Table of mean nearest-neighbour distance and density, calculated with optB88-vdW in VASP 6.6.1, covering 10 crystals that contain tin.

\begin{tabular}{lrr}
\hline
crystal & mean nearest-neighbour distance (Å) & density (g/cm³) \\
\hline
SnBiSbTe4 (R3m) & 3.12 & 6.673 \\
SnTe (rock salt) & 3.21 & 6.198 \\
Ge7Sn3Pb2 (Cm) & 2.62 & 5.854 \\
Sn4TeSeS2 (C2/m) & 2.97 & 5.627 \\
GeSn (wurtzite) & 2.68 & 5.343 \\
SnS (Pnma) & 2.66 & 4.967 \\
Si2Ge7Sn3 (Cm) & 2.53 & 4.833 \\
SnS2 (P6\_3/mmc) & 2.65 & 4.399 \\
SiSn (P3m1) & 2.54 & 4.385 \\
Si2GeSn (P3m1) & 2.49 & 4.085 \\
\hline
\end{tabular}

- Most crystals with a larger mean nearest-neighbour distance have a higher density too, but the trend is not strict.
- Compare GeSn with Ge7Sn3Pb2: GeSn has the larger mean nearest-neighbour distance (2.68 Å against 2.62 Å) but the lower density (5.343 g/cm³ against 5.854 g/cm³).
- Range of density: from 4.085 g/cm³ for Si2GeSn up to 6.673 g/cm³ for SnBiSbTe4.